Crystals of space group I4/mmm that contain carbon: density of states near the Fermi level, mean nearest-neighbour distance and density

The table lists density of states near the Fermi level, mean nearest-neighbour distance and density for 10 crystals of space group I4/mmm that contain carbon, calculated with PBEsol in Quantum ESPRESSO 7.5.

\begin{tabular}{lrrr}
\hline
crystal & DOS within 0.2 eV of the Fermi level (states/eV per atom) & mean nearest-neighbour distance (Å) & density (g/cm³) \\
\hline
YNi2B2C & 0.475 & 1.846 & 6.3 \\
Ti2MoCN2 & 0.427 & 2.109 & 6.7 \\
TiTa2Mo2C5 & 0.392 & 2.138 & 10.6 \\
HfTi2CN2 & 0.365 & 2.109 & 8.4 \\
Hf2CrCN2 & 0.333 & 2.161 & 11.5 \\
Ta2NbC3 & 0.281 & 2.205 & 12.4 \\
Ti4TaC5 & 0.218 & 2.133 & 7.1 \\
Zr4TaC5 & 0.203 & 2.272 & 8.2 \\
Hf4TaC5 & 0.184 & 2.260 & 13.3 \\
HfTi2C3 & 0.141 & 2.136 & 8.0 \\
\hline
\end{tabular}

Density and mean nearest-neighbour distance tend to move together here. Crystals with a higher density mostly show a larger mean nearest-neighbour distance. The tendency does not hold for Hf2CrCN2 compared with Zr4TaC5. With density values of 11.5 g/cm³ and 8.2 g/cm³, their mean nearest-neighbour distances are 2.161 Å and 2.272 Å, so the mean nearest-neighbour distance of Hf2CrCN2 is smaller. Likewise, HfTi2CN2 has a higher density than HfTi2C3 (8.4 g/cm³ against 8.0 g/cm³) and yet a mean nearest-neighbour distance that is smaller (2.109 Å against 2.136 Å). Along the series Ti4TaC5 2.133 Å, Zr4TaC5 2.272 Å, Hf4TaC5 2.260 Å, where one element moves down its group, the mean nearest-neighbour distance does not change in one direction throughout.

The results do not address whether each crystal can be made. Not all of them have been made, and some exist only on paper.